# Point defects in crystals that contain germanium: density of states near the Fermi level, maximum shift of a host atom and outward shift of the neighbours

CP2K was used to calculate density of states near the Fermi level, maximum shift of a host atom and outward shift of the neighbours at the LDA level for 13 point defects in crystals that contain germanium, and the table reports the values obtained.

| crystal | crystal structure | defect | DOS within 0.4 eV of the Fermi level (states/eV per atom) | max. shift of a host atom (Å) | mean outward shift of neighbours (Å) |
|---|---|---|---|---|---|
| Zr4Co7Ge6 | Im-3m | Co vacancy (6-fold site), cell of 33 atoms | 0.6 | 0.0 | 0.00 |
| Ti4AlGeC2 | P-6m2 | Al vacancy, −1.2% biaxial strain in the (0001) plane, cell of 31 atoms | 0.5 | 0.0 | 0.00 |
| Si3Ge | R-3m | Si-on-Ge antisite, cell of 32 atoms | 0.5 | 0.1 | -0.08 |
| GeSn3 | P2/m | Ge-on-Sn antisite (next to 2 Ge and 2 Sn), cell of 32 atoms | 0.1 | 0.1 | -0.12 |
| Ge3Sn | P-4m2 | Sn-on-Ge antisite (next to 4 Ge), cell of 32 atoms | 0.0 | 0.1 | 0.13 |
| GeSnSe4 | P-3m1 | Ge-on-Sn antisite, cell of 36 atoms | 0.3 | 0.1 | -0.11 |
| Ge2Sn3C | P3m1 | Ge-on-C antisite, cell of 24 atoms | 0.1 | 0.3 | 0.26 |
| GaGe2SbTe5 | P3m1 | Te vacancy (next to 3 Ga), cell of 35 atoms | 0.3 | 0.3 | 0.32 |
| Si2GeC | P6_3mc | Si-on-C antisite, cell of 32 atoms | 0.2 | 0.4 | 0.26 |
| SnGeSiC | P3m1 | Sn vacancy, cell of 35 atoms | 0.2 | 0.4 | 0.34 |
| Ge2Sn | P-3m1 | Sn vacancy, cell of 23 atoms | 0.3 | 0.5 | -0.32 |
| GeSn | P3m1 | Sn vacancy (site 1 of 3), cell of 23 atoms | 0.2 | 0.5 | -0.22 |
| SiGeSn | P3m1 | Sn vacancy (next to 4 Ge), cell of 23 atoms | 0.3 | 0.6 | -0.53 |

The largest outward shift of the neighbours in the table belongs to the Sn vacancy in SnGeSiC (0.34 Å), the smallest to the Sn vacancy in SiGeSn (-0.53 Å). From these data, no systematic connection between outward shift of the neighbours and maximum shift of a host atom can be stated.